For 11 crystals that contain lead, the band gap on the k-point mesh and formation energy were calculated with PBE+U using VASP, and the results are collected in the following table. A gap below 0.1 eV counts as zero.

| crystal | structure | gap on the k-point mesh (eV) | formation energy (eV/atom) |
|---|---|---|---|
| Gd5SnPb3 | P6_3/mcm | 0.00 | -0.56 |
| Cr4FePbO8 | I-4m2 | 1.54 | -2.07 |
| GdNiPb | Pnma | 0.00 | -0.39 |
| Mn2Ge4Pb3O14 | P321 | 0.78 | -1.87 |
| KNa3GdPb6 | P6_3/mmc | 0.00 | -0.21 |
| Eu2Rh3Pb5 | Cmc2_1 | 0.00 | -0.30 |
| V3Pb2O9 | Cc | 1.76 | -2.20 |
| TbCr3PbO7 | Cmm2 | 0.65 | -2.20 |
| V2ZnPb3O9 | P-3m1 | 1.73 | -1.90 |
| VPb3O4F3 | R3 | 3.65 | -2.28 |
| RbNiPbO4 | Pnma | 0.64 | -1.14 |

KNa3GdPb6 has the highest formation energy in the table, -0.21 eV/atom, and VPb3O4F3 the lowest formation energy, -2.28 eV/atom. Where the band gap on the k-point mesh is larger, the formation energy is mostly lower. Against this trend, V2ZnPb3O9 has a larger band gap on the k-point mesh than TbCr3PbO7 (1.73 eV and 0.65 eV), but a formation energy that is higher, -1.90 eV/atom as opposed to -2.20 eV/atom. The 7 crystals that contain oxygen have a mean formation energy of -1.95 eV/atom, the others one of -0.36 eV/atom.